Maximum zone-centre phonon frequency without LO shift, Debye temperature and Poisson's ratio for crystals that contain iron

Calculated values of maximum zone-centre phonon frequency without LO shift, Debye temperature and Poisson's ratio for 8 crystals that contain iron follow. Method: PBE. Program: VASP.

| crystal | structure | max. phonon at Γ, no LO shift (cm⁻¹) | elastic Debye temperature (K) | Poisson's ratio |
|---|---|---|---|---|
| CrFeB8 | P2/m | 942.63 | 1238.47 | 0.162 |
| LiFeF4 | Cmmm | 513.96 | 436.69 | 0.264 |
| Fe2SbAsS2 | Pc | 442.15 | 513.90 | 0.188 |
| VAlFe2 | Heusler | 375.15 | 657.90 | 0.240 |
| FeTeS | P2_1/c | 336.38 | 406.89 | 0.239 |
| ZnFeCo2 | P4/mmm | 273.09 | 424.83 | 0.309 |
| FeCoNi | I4mm | 257.44 | 398.90 | 0.351 |
| TaFe3 | Fm-3m | 240.51 | 388.15 | 0.326 |

The Poisson's ratio ranges from 0.162 for CrFeB8 to 0.351 for FeCoNi. A higher maximum zone-centre phonon frequency without LO shift tends to go with a lower Poisson's ratio. The tendency fails for LiFeF4 compared with FeTeS: maximum zone-centre phonon frequency without LO shift 513.96 cm⁻¹ against 336.38 cm⁻¹, yet Poisson's ratio 0.264 against 0.239, so its Poisson's ratio is higher despite its higher maximum zone-centre phonon frequency without LO shift.